Crystals that contain titanium: Fermi velocity and density of states near the Fermi level

The table lists the Fermi velocity and density of states near the Fermi level of 16 crystals that contain titanium, calculated with PBEsol in CP2K. r2SCAN provides the relaxed crystal structures that these calculations start from. The formula alone fixes the mean atomic mass, so this column does not depend on the calculations.

```
crystal   structure  mean Fermi velocity (×10⁵ m/s)  mean atomic mass (u)  DOS within 0.2 eV of the Fermi level (states/eV per atom)
TiCu2Mo        P4mm                            2.07                    68                                                        1.1
TiCo        WC type                            2.32                    53                                                        1.3
TiCrC2         R-3m                            2.69                    31                                                        0.5
NaTiO2         R-3m                            3.06                    26                                                        0.5
TiVSiGe        Cmm2                            3.07                    50                                                        0.7
TiAl2Co      P4/mmm                            3.14                    40                                                        0.8
TiVIrMo       F-43m                            3.20                    97                                                        0.4
HfTiSiGe       Cmm2                            3.68                    82                                                        0.5
Ti2SiGe        Pmmm                            3.71                    49                                                        0.6
TiAl2Ni      P4/mmm                            3.85                    40                                                        0.5
TiNbSiGe       Cmm2                            4.04                    60                                                        0.5
TiVC2          R-3m                            4.15                    31                                                        0.4
TiNbC2         R-3m                            6.17                    41                                                        0.3
ZrTiN2         R-3m                            6.80                    42                                                        0.4
ZrTiN2       P4/mmm                            7.38                    42                                                        0.4
HfTiN2       P4/mmm                            7.52                    64                                                        0.4
```

The lowest Fermi velocity belongs to TiCu2Mo (2.07 ×10⁵ m/s), the highest Fermi velocity to HfTiN2 (7.52 ×10⁵ m/s). When we move to crystals whose density of states near the Fermi level is higher, the Fermi velocity mostly becomes lower. TiNbSiGe runs against this tendency: its density of states near the Fermi level is higher than that of TiVIrMo (0.5 states/eV per atom against 0.4 states/eV per atom), yet its Fermi velocity is higher (4.04 ×10⁵ m/s against 3.20 ×10⁵ m/s).